Computed mean nearest-neighbour distance and density in crystals of space group Cmmm

The table below lists the mean nearest-neighbour distance and density of 7 crystals of space group Cmmm, which I calculated with r2SCAN in the unnamed plane-wave code.

| crystal | mean nearest-neighbour distance (Å) | density (g/cm³) |
|---|---|---|
| HfTi2MoO8 | 1.979 | 6.17 |
| TiTa2NbO8 | 2.007 | 7.60 |
| SrNi2O3 | 1.981 | 5.46 |
| Zr2SiGeO8 | 1.871 | 5.32 |
| Zr3NbC4 | 2.303 | 6.86 |
| Sn3PbO8 | 2.071 | 7.62 |
| Li7Pb2 | 2.780 | 4.62 |

- The density ranged from 4.62 g/cm³ for Li7Pb2 up to 7.62 g/cm³ for Sn3PbO8.
- Across these crystals, knowing the mean nearest-neighbour distance told little about the density.
- With almost equal mean nearest-neighbour distance, 1.979 Å for HfTi2MoO8 and 2.007 Å for TiTa2NbO8, the two still differed clearly in density, 6.17 g/cm³ against 7.60 g/cm³.